Each of the 14 crystals that contain selenium in the table has been treated with r2SCAN in VASP 6.6.1, and the density, band gap, mean nearest-neighbour distance and effective hole mass given there are the results of these calculations.

<table>
<tr><th>crystal</th><th>structure</th><th>density (g/cm³)</th><th>band gap (eV)</th><th>mean nearest-neighbour distance (Å)</th><th>hole mass (mₑ)</th></tr>
<tr><td>Rb2B2SeS5</td><td>P2_1</td><td>2.93</td><td>2.439</td><td>2.23</td><td>1.47</td></tr>
<tr><td>Ag6AsPSe8</td><td>Pm</td><td>5.79</td><td>0.491</td><td>2.41</td><td>1.05</td></tr>
<tr><td>Mg5PbTeSe4S</td><td>Cm</td><td>3.89</td><td>1.858</td><td>2.59</td><td>0.90</td></tr>
<tr><td>Ta3VSe10</td><td>Amm2</td><td>5.12</td><td>0.427</td><td>2.36</td><td>0.71</td></tr>
<tr><td>Ba2YInSe5</td><td>Cmc2_1</td><td>5.30</td><td>1.624</td><td>2.81</td><td>0.57</td></tr>
<tr><td>MgCu2SiSe4</td><td>Pmn2_1</td><td>4.68</td><td>1.350</td><td>2.36</td><td>0.53</td></tr>
<tr><td>Tl2SeS</td><td>Ima2</td><td>7.68</td><td>0.601</td><td>2.82</td><td>0.52</td></tr>
<tr><td>HgPb3Se2S2</td><td>Cm</td><td>6.60</td><td>0.655</td><td>2.74</td><td>0.46</td></tr>
<tr><td>Zn5Hg3SeS7</td><td>P3m1</td><td>5.74</td><td>0.634</td><td>2.38</td><td>0.36</td></tr>
<tr><td>Cd12Te2SeS9</td><td>P31m</td><td>5.01</td><td>0.626</td><td>2.57</td><td>0.34</td></tr>
<tr><td>ZrHfSe4</td><td>Pc</td><td>7.03</td><td>0.996</td><td>2.65</td><td>0.31</td></tr>
<tr><td>Cd3Se2S</td><td>R3</td><td>5.26</td><td>1.188</td><td>2.59</td><td>0.30</td></tr>
<tr><td>Ge2TeSe</td><td>R3m</td><td>5.69</td><td>0.613</td><td>2.72</td><td>0.25</td></tr>
<tr><td>ZnCd3HgTe4Se</td><td>C222</td><td>6.08</td><td>0.742</td><td>2.70</td><td>0.17</td></tr>
</table>

Of the crystals listed, Tl2SeS has the highest density, at 7.68 g/cm³, and Rb2B2SeS5 the lowest, at 2.93 g/cm³. Where the density is higher, the mean nearest-neighbour distance is usually larger too. The tendency is not without exceptions. Thus ZrHfSe4 has a higher density than Ba2YInSe5 (7.03 g/cm³ against 5.30 g/cm³), yet its mean nearest-neighbour distance is smaller: 2.65 Å compared with 2.81 Å.